**Results for films with (010) faces: surface energy and mean nearest-neighbour distance**

Listed below are 18 films with (010) faces with their surface energy and mean nearest-neighbour distance. All values were calculated with SevenNet-0 in SevenNet.

| crystal | crystal structure | film | surface energy (J/m²) | mean nearest-neighbour distance (Å) |
|---|---|---|---|---|
| Ta5NbC6(010) | C2/m | 9.5 Å | 2.76 | 2.17 |
| HfO2(010) | P2_1/c | 10.4 Å | 2.30 | 2.03 |
| HfTiSi2(010) | P2_1/m | 3.7 Å | 1.91 | 2.57 |
| NiRuSi2(010) | Pmn2_1 | 10.9 Å | 1.83 | 2.37 |
| ZrHfO4(010) | Pc | 15.1 Å | 1.49 | 2.09 |
| MgZnO2(010) | Cm | 4.9 Å | 1.16 | 1.92 |
| YSc2N3(010) | Immm | 7.0 Å | 1.15 | 2.29 |
| Ca2PbO4(010) | Pbam | 4.9 Å | 1.00 | 2.19 |
| FeSb2(010) | Pnnm | 6.4 Å | 0.92 | 2.52 |
| BaMnCoGe2(010) | Fdd2 | 8.0 Å | 0.84 | 2.55 |
| SrZnO2(010) | Pnma | 6.6 Å | 0.77 | 2.07 |
| Ta2O5(010) | Cmmm | 6.6 Å | 0.61 | 1.94 |
| TiNbO4(010) | Cmmm | 13.6 Å | 0.53 | 1.96 |
| AlIn4Sb2P3(010) | Cm | 6.4 Å | 0.41 | 2.56 |
| In6Sb2AsP3(010) | Cm | 6.5 Å | 0.34 | 2.63 |
| HfPbS3(010) | Pnma | 3.8 Å | 0.28 | 2.46 |
| VInO4(010) | P2/c | 5.7 Å | 0.23 | 1.82 |
| InTe(010) | C2/m | 8.9 Å | -0.03 | 2.93 |

- The surface energy ranges from -0.03 J/m² for InTe(010) to 2.76 J/m² for Ta5NbC6(010).
- When the crystals are compared by surface energy and by mean nearest-neighbour distance, no clear connection between the two is found.
- The 4 crystals that contain indium have a mean surface energy of 0.24 J/m², and the others one of 1.25 J/m².